I run PBE calculations in Quantum ESPRESSO 7.5 for 18 films that contain indium, and the table shows the resulting ionisation energy, minimum direct gap and mean nearest-neighbour distance.

| crystal | crystal structure | film | ionisation energy (eV) | minimum direct gap (eV) | mean nearest-neighbour distance (Å) |
|---|---|---|---|---|---|
| Sc2InN3(001) | – | 14 Å, In at the surface | 4.0 | 0.289 | 2.248 |
| Al2GaInN4(100) | I-4 | 11.5 Å | 4.7 | 0.572 | 1.898 |
| InN(11-20) | wurtzite | 7.1 Å | 5.3 | 0.602 | 2.117 |
| Ga4InAs5(11-20) | R3m | 6.2 Å | 5.0 | 0.709 | 2.497 |
| InSb(110) | zinc blende | 9.4 Å | 4.6 | 0.709 | 2.856 |
| InAs(10-10) | wurtzite | 7.5 Å | 4.9 | 0.783 | 2.634 |
| AlGaIn2N4(010) | Cm | 8.4 Å | 5.3 | 0.816 | 1.955 |
| YInN2(11-20) | R-3m | 3.4 Å | 3.8 | 0.905 | 2.150 |
| Sc4AlInN6(010) | Cmmm | 6.7 Å | 3.7 | 0.999 | 2.134 |
| Al2InN3(11-20) | P3m1 | 6.5 Å | 5.3 | 1.223 | 1.884 |
| AlInSbP(11-20) | P3m1 | 8.5 Å | 4.9 | 1.281 | 2.513 |
| AlIn3P4(010) | Cm | 10.3 Å | 5.3 | 1.318 | 2.463 |
| Ga2InAsP2(100) | – | 8 Å, As at the surface | 5.1 | 1.351 | 2.416 |
| Ga3In2P5(010) | Cm | 8.0 Å | 5.3 | 1.503 | 2.401 |
| In5As2P3(100) | I-4m2 | 4.3 Å | 5.2 | 1.550 | 2.548 |
| In2O3(10-11) | R-3c | 6.9 Å | 7.9 | 1.629 | 2.127 |
| InP(10-10) | wurtzite | 3.6 Å | 5.3 | 1.692 | 2.521 |
| AlInCu2Se4(11-20) | P-3m1 | 3.9 Å | 5.7 | 1.894 | 2.378 |

Between the mean nearest-neighbour distance and the minimum direct gap, this table shows no clear relation. The mean nearest-neighbour distance is largest for InSb(110), at 2.856 Å, and smallest for Al2InN3(11-20), at 1.884 Å.